### Volume per atom, density and formation energy computed for crystals that contain germanium

For 10 crystals that contain germanium, the table reports the volume per atom, density and formation energy, computed at the SevenNet-0 level in SevenNet. The mean atomic mass is determined by the formula and is therefore independent of the method used.

```
crystal	mean atomic mass (u)	volume per atom (Å³)	density (g/cm³)	formation energy (eV/atom)
Si2GeO6 (C222)	24.98	14.893	2.79	-2.422
TiGeO4 (P2_1/c)	30.75	10.243	4.98	-2.320
MgGe2O5 (P-1)	31.20	10.542	4.91	-1.955
MgZnGeSnO6 (R3)	37.70	11.054	5.66	-1.852
Li2CdGe (Heusler)	49.73	16.793	4.92	-0.278
NiSiGe (P4/nmm)	53.14	14.643	6.03	-0.294
SnGeSiC (Cm)	57.86	18.419	5.22	0.398
La2ZnSi3Ge3 (Amm2)	71.70	21.255	5.60	-0.393
ZnGeTe2 (R-3m)	98.30	25.608	6.37	-0.153
TaGe2 (P6_222)	108.74	16.416	11.00	-0.256
```

Across the table, the density mostly rises with the mean atomic mass, though not in every case. One case that departs from this is SnGeSiC, whose mean atomic mass of 57.86 u exceeds the 37.70 u of MgZnGeSnO6, while its density of 5.22 g/cm³ is lower than the 5.66 g/cm³ of MgZnGeSnO6. The volume per atom of SnGeSiC is 18.419 Å³, compared with 11.054 Å³ for MgZnGeSnO6. This difference outweighs the heavier atoms of SnGeSiC, which is why SnGeSiC is the less dense crystal. Values of the density lie between 2.79 g/cm³, for Si2GeO6, and 11.00 g/cm³, for TaGe2. The mean density is 4.58 g/cm³ for the 4 crystals that contain oxygen and 6.52 g/cm³ for the rest of the table.